**Calculated outward shift of the neighbours, density of states near the Fermi level and maximum shift of a host atom for point defects in crystals that contain lanthanum**

The table below lists the outward shift of the neighbours, density of states near the Fermi level and maximum shift of a host atom of 11 point defects in crystals that contain lanthanum, all calculated with PBEsol in VASP.

```
crystal    crystal structure                                               defect  mean outward shift of neighbours (Å)  DOS within 0.4 eV of the Fermi level (states/eV per atom)  max. shift of a host atom (Å)
LaSb               rock salt                         La vacancy, cell of 31 atoms                                  0.02                                                      0.384                           0.02
LaNi2B2C              I4/mmm                          B vacancy, cell of 29 atoms                                  0.01                                                      0.348                           0.05
LaRu2Si2              I4/mmm                         Si vacancy, cell of 24 atoms                                 -0.06                                                      0.629                           0.08
La3Al11                 Immm          Al vacancy (12-fold site), cell of 27 atoms                                 -0.01                                                      0.351                           0.14
LaIrSi3                 I4mm                  Ir-on-La antisite, cell of 25 atoms                                 -0.02                                                      0.316                           0.15
LaOs4As12               Im-3                  As-on-Os antisite, cell of 34 atoms                                  0.15                                                      0.203                           0.15
LaHg2                 P6/mmm                         Hg vacancy, cell of 35 atoms                                 -0.16                                                      0.730                           0.16
SrLaCuO4                I4mm  O vacancy (next to 1 Cu and 1 La), cell of 34 atoms                                  0.07                                                      0.262                           0.18
La4B2N5                 C2/m          La vacancy (10-fold site), cell of 32 atoms                                  0.18                                                      0.154                           0.29
LaAlGe                 P-6m2                         La vacancy, cell of 23 atoms                                 -0.14                                                      0.420                           0.47
LaScIr4                F-43m                         La vacancy, cell of 23 atoms                                 -0.16                                                      0.805                           0.66
```

No crystal here exceeds the La vacancy in LaScIr4 in density of states near the Fermi level, which reaches 0.805 states/eV per atom, and none falls below the La vacancy in La4B2N5, at 0.154 states/eV per atom. On the whole, the density of states near the Fermi level and the outward shift of the neighbours move in opposite directions: where the density of states near the Fermi level is higher, the outward shift of the neighbours is usually smaller. The tendency does not hold everywhere. Compared with the Ir-on-La antisite in LaIrSi3, the La vacancy in LaSb has a higher density of states near the Fermi level (0.384 states/eV per atom against 0.316 states/eV per atom) but a larger outward shift of the neighbours (0.02 Å against -0.02 Å).